For 19 crystals of three elements, mean nearest-neighbour distance and density were calculated with SIESTA 5.4.2 at the LDA level, and the results are collected below. Unlike the other columns, the mean atomic mass comes from the formula and not from the calculations.

```
crystal	structure	mean nearest-neighbour distance (Å)	density (g/cm³)	mean atomic mass (u)
InAsO4	Cmmm	1.8954	6.3	42
MgTi2O4	spinel	1.9640	4.2	26
Ga4PN3	P-43m	2.0223	5.6	44
Mg2ZrO4	Imma	2.0276	4.2	29
Sr2ZrO4	I4/mmm	2.1423	5.3	47
Hf5CN4	I4/m	2.2345	14.1	96
TaAlS4	P-6m2	2.4165	5.4	56
Ga2HgSe4	I-4	2.4589	6.3	94
GeSeS	P3m1	2.4861	5.0	61
Al2CoRh	Heusler	2.4963	7.5	54
Sr3CaO4	Pm-3m	2.4994	4.9	46
ZrIrSi2	Pmc2_1	2.5088	9.0	85
Mg2TeS	Cm	2.5329	3.2	52
LiGa2Ru	Heusler	2.5745	7.8	62
ScAuSi	P-6m2	2.5833	8.8	90
W4Te3Se5	P3m1	2.5841	9.9	126
MgCdTe2	Pmc2_1	2.7715	4.9	98
Sc2ZnGa	Heusler	2.8165	5.4	56
Ca4AsI5	I4/mmm	2.9516	3.9	87
```

The largest mean nearest-neighbour distance in the table belongs to Ca4AsI5, at 2.9516 Å, and the smallest to InAsO4, at 1.8954 Å. In general, the mean atomic mass is higher where the mean nearest-neighbour distance is larger, with some exceptions. Against this trend, Sc2ZnGa has a larger mean nearest-neighbour distance than Hf5CN4 (2.8165 Å and 2.2345 Å), but its mean atomic mass of 56 u is lower than the 96 u of Hf5CN4. For Ga2HgSe4 and Sr3CaO4, the mean nearest-neighbour distance is about the same (2.4589 Å, 2.4994 Å), while the mean atomic mass differs clearly (94 u, 46 u).